### Crystals of space group Pm-3m: density and volume per atom

The table lists the density and volume per atom of 18 crystals of space group Pm-3m. All values were calculated with PBE in VASP.

| crystal | density (g/cm³) | volume per atom (Å³) |
|---|---|---|
| Pb4Te3Se | 7.83 | 34.192 |
| SnPb3O | 9.52 | 26.375 |
| Li4I3Cl | 3.67 | 25.090 |
| Ge5As3 | 6.07 | 20.099 |
| NaLi3Cl4 | 2.05 | 18.796 |
| Ga4N | 5.82 | 16.710 |
| Ti3CoSi8 | 3.56 | 16.597 |
| Zn8Ag3Au5 | 11.78 | 16.134 |
| LaRh3B | 9.71 | 15.674 |
| Sr7CaHf8O24 | 7.24 | 14.128 |
| YIn3N4 | 7.48 | 13.572 |
| Ca3MgO4 | 3.29 | 13.152 |
| Mg3SnO4 | 4.42 | 11.998 |
| Hf3WC4 | 13.39 | 11.891 |
| CdNi3N | 8.73 | 11.510 |
| YGa3N4 | 6.40 | 11.482 |
| Fe4C | 7.33 | 10.672 |
| YAl3N4 | 4.45 | 10.535 |

The largest volume per atom belongs to Pb4Te3Se (34.192 Å³), the smallest volume per atom to YAl3N4 (10.535 Å³). The volume per atom and the density show no clear relation in this table. The density is set by the mean atomic mass and the volume per atom, as their ratio. If the mass is in u and the volume in Å³, multiplying by 1.6605 gives g/cm³. Mg3SnO4 and Hf3WC4 have nearly the same volume per atom (11.998 Å³ and 11.891 Å³) but clearly different density (4.42 g/cm³ and 13.39 g/cm³).